Each row is one of 15 point defects in crystals that contain aluminium. The columns hold maximum shift of a host atom and outward shift of the neighbours. The values come from MACE-MPA-0 calculations run in MACE.

```
crystal,crystal structure,defect,max. shift of a host atom (Å),mean outward shift of neighbours (Å)
Al6GaSb2As5,R3m,"Al vacancy (site 2 of 6), cell of 41 atoms",0.41,-0.3
AlSb,wurtzite,"Al vacancy, −0.75% biaxial strain in the (0001) plane, cell of 35 atoms",0.28,-0.3
Al2GaSb3,P3m1,"Ga vacancy (site 2 of 2), cell of 35 atoms",0.27,-0.3
Al2AsP,P3m1,"P-on-Al antisite (next to 3 As and 1 P), +1.2% biaxial strain in the (0001) plane, cell of 36 atoms",0.12,-0.1
Al4CuRu,I422,"Cu vacancy, cell of 23 atoms",0.09,-0.1
YAlIn2O6,R3,"In-on-Y antisite, cell of 40 atoms",0.10,0.0
Al2GaInO6,R3,"O vacancy (4-fold site), cell of 39 atoms",0.54,0.0
AlCu,R-3m,"Cu-on-Al antisite, cell of 32 atoms",0.07,0.0
TiAl2Co3,Pmma,"Al vacancy (site 1 of 2), cell of 23 atoms",0.06,0.0
Al3GaSbAs2P,Pm,"Ga-on-P antisite, cell of 32 atoms",0.14,0.1
AlAs,zinc blende,"Al-on-As antisite, cell of 54 atoms",0.10,0.1
Al2SbAs,Cm,"Sb-on-Al antisite (site 2 of 6), cell of 24 atoms",0.21,0.2
GaAlN2,Cm,"Ga vacancy (site 2 of 3), cell of 35 atoms",0.27,0.2
AlGa3InN5,Cm,"Ga vacancy (site 3 of 3), cell of 29 atoms",0.23,0.2
AlN,wurtzite,"Al vacancy, cell of 35 atoms",0.33,0.2
```

The maximum shift of a host atom ranges from 0.06 Å for the Al vacancy in TiAl2Co3 to 0.54 Å for the O vacancy in Al2GaInO6. The maximum shift of a host atom does not follow the outward shift of the neighbours in any clear way here. For the 6 crystals that contain gallium, the maximum shift of a host atom averages 0.31 Å. For all others it averages 0.15 Å.